In-plane Young's modulus and mean nearest-neighbour distance of sheets that contain hafnium

Each row is one of 12 sheets that contain hafnium. The columns give the in-plane Young's modulus and mean nearest-neighbour distance. These are calculated values (CHGNet 0.3.0, the chgnet package).

| crystal | in-plane Young's modulus (N/m) | mean nearest-neighbour distance (Å) |
|---|---|---|
| HfTe2 | 9.6 | 2.8961 |
| HfSn2Se6 | 13.4 | 2.6975 |
| Hf2Te3Se | 15.3 | 2.7703 |
| HfTeSe | 19.1 | 2.7582 |
| Hf2TeSe3 | 22.2 | 2.7023 |
| HfSe2 | 22.3 | 2.6856 |
| HfSeS | 24.1 | 2.5907 |
| HfTi2Se6 | 24.1 | 2.5948 |
| Zr2HfSe6 | 25.5 | 2.6931 |
| Hf3Te2SeS3 | 28.0 | 2.6236 |
| Hf3TeSe2S3 | 29.2 | 2.5930 |
| ZrHfP2Cl2 | 37.0 | 2.5669 |

As a rule, a larger mean nearest-neighbour distance comes with a lower in-plane Young's modulus. There may be exceptions. Compare Hf3Te2SeS3 (mean nearest-neighbour distance 2.6236 Å, in-plane Young's modulus 28.0 N/m) with HfSeS (mean nearest-neighbour distance 2.5907 Å, in-plane Young's modulus 24.1 N/m). Hf3Te2SeS3 has the larger mean nearest-neighbour distance, yet the higher in-plane Young's modulus. The mean nearest-neighbour distance of HfSn2Se6 is 2.6975 Å. That of Zr2HfSe6 is 2.6931 Å, almost the same. Still, their in-plane Young's modulus values differ clearly: 13.4 N/m and 25.5 N/m. ZrHfP2Cl2 has the smallest mean nearest-neighbour distance of all entries. HfTe2 has the largest mean nearest-neighbour distance.